This table covers 11 crystals that contain oxygen. For each of them it gives the density, transverse speed of sound, Poisson's ratio and volume per atom. The values come from SevenNet-l3i5+D3(BJ) calculations run in SevenNet 0.13.0.

```
crystal     structure  density (g/cm³)  transverse speed of sound (km/s)  Poisson's ratio  volume per atom (Å³)
SiO2           rutile            4.208                              6.53            0.242                   7.9
SiCO4          C222_1            2.777                              4.59            0.071                  10.4
AlGaCu2O4        P2/m            5.697                              3.31            0.331                  10.5
HfSiSn2O8        Cmm2            7.047                              3.89            0.288                  11.2
Y2HfTiO7         Imma            6.277                              3.85            0.285                  12.4
Si2SnO6            C2            3.594                              2.53            0.234                  13.9
ZrHfSn2O8        C222            6.189                              2.52            0.391                  14.2
TaBi2AsO8        P2/c            7.354                              2.18            0.367                  15.1
TaBi2SbO8        P2/c            7.439                              2.16            0.361                  15.8
BaLa2HfO6      P2_1/c            6.969                              2.61            0.308                  16.4
Cs2CdSeSO6        R3m            4.771                              1.84            0.305                  18.5
```

- Where the density is higher, the Poisson's ratio is mostly higher too.
- HfSiSn2O8 does not fit this pattern when set beside AlGaCu2O4. Its density is higher, 7.047 g/cm³ against 5.697 g/cm³. Its Poisson's ratio is lower, 0.288 against 0.331.
- Split the table into the 4 crystals that contain silicon and the others. The mean Poisson's ratio is 0.209 in the first group. It is 0.335 in the second.
- No crystal in the table exceeds the Poisson's ratio of ZrHfSn2O8, which is 0.391. None falls below that of SiCO4, which is 0.071.